### Calculated band gap and density for crystals that contain phosphorus

We calculated the band gap and density of 12 crystals that contain phosphorus with r2SCAN. The calculations were run in VASP 6.6.1, and the results are collected in the table below. The mean atomic mass is not a result of the calculations. It follows directly from the chemical formula.

```
crystal     structure  band gap (eV)  mean atomic mass (u)  density (g/cm³)
NaBeP        P6_3/mmc            1.8                 20.99             2.05
B4PN3              Pm            1.3                 14.53             3.29
BaPCl              Cc            1.1                 67.92             3.62
CaMgPb2P4      P222_1            0.8                 75.33             4.36
AlIn4As3P2         Cm            0.8                 77.30             4.91
Al5SbAs3P         R3m            0.7                 51.24             3.60
ZnGeP2          P-4m2            0.5                 49.99             4.19
In5As4P         I-4m2            0.3                 90.48             5.38
PtPb3P2            P1            0.0                146.44             9.49
K2PbP3           R-3m            0.0                 63.05             4.35
WMoP2O10         P4mm            0.0                 35.84             5.19
TaNb3As2P2       Pmm2            0.0                 83.93             8.34
```

Broadly, the mean atomic mass follows the density: a higher density mostly goes with a higher mean atomic mass. WMoP2O10 and BaPCl show an exception. The density is higher for WMoP2O10 (5.19 g/cm³, against 3.62 g/cm³ for BaPCl), yet the mean atomic mass of WMoP2O10 is lower: 35.84 u against 67.92 u. BaPCl is less dense than WMoP2O10 even though its atoms are heavier. The reason is that they take up more room, 31.2 Å³ per atom against 11.5 Å³, and density is the mean atomic mass divided by the volume per atom. The density ranges from 2.05 g/cm³ for NaBeP to 9.49 g/cm³ for PtPb3P2.